### Crystals of space group Cm, calculated band gap and effective electron mass

The band gap and effective electron mass given here for 19 crystals of space group Cm come from PBE calculations in SIESTA. The crystal structures were relaxed beforehand with PBEsol. The mean atomic mass is not calculated but follows from the formula.

```
crystal      mean atomic mass (u)  band gap (eV)  electron mass (mₑ)
Y2HfGeO7                    49.18            4.4               0.498
Y2AlGaAs4                   71.78            0.5               0.095
Sc2SiGeO7                   27.51            4.4               2.342
AlGa7As6P2                  64.16            1.0               0.074
Y2ZrHfO7                    50.87            4.6               0.501
Sc3AlGaN5                   30.16            0.6               0.362
Y2HfSiO7                    45.13            4.8               0.485
YInN2                       57.94            1.2               0.164
Al2Ga3InSb6                 92.38            0.3               0.038
AlGa4SbAs4                  72.73            0.5               0.043
Y2AlGaN4                    41.32            1.4               0.204
YScGaN3                     40.93            0.7               0.276
Y2AlGaP4                    49.80            0.9               0.189
HfIn2SiO7                   49.84            2.8               0.419
Sc2In4O9                    46.21            1.9               0.262
Ga5InP6                     54.11            1.5               0.151
ScInN2                      46.95            1.5               0.488
Sc2FeBiO6                   45.07            1.2               4.767
HfGe5N4O6                   43.35            1.4               0.246
```

As a rule, the effective electron mass is larger where the band gap is larger. Ga5InP6 is an exception: its band gap is larger than that of Sc3AlGaN5 (1.5 eV against 0.6 eV), yet its effective electron mass is smaller (0.151 mₑ against 0.362 mₑ). Another exception concerns HfIn2SiO7, whose band gap of 2.8 eV is larger than the 1.2 eV of Sc2FeBiO6, but whose effective electron mass of 0.419 mₑ is smaller than the 4.767 mₑ of Sc2FeBiO6.

With PBE, calculated band gaps are usually smaller than those measured.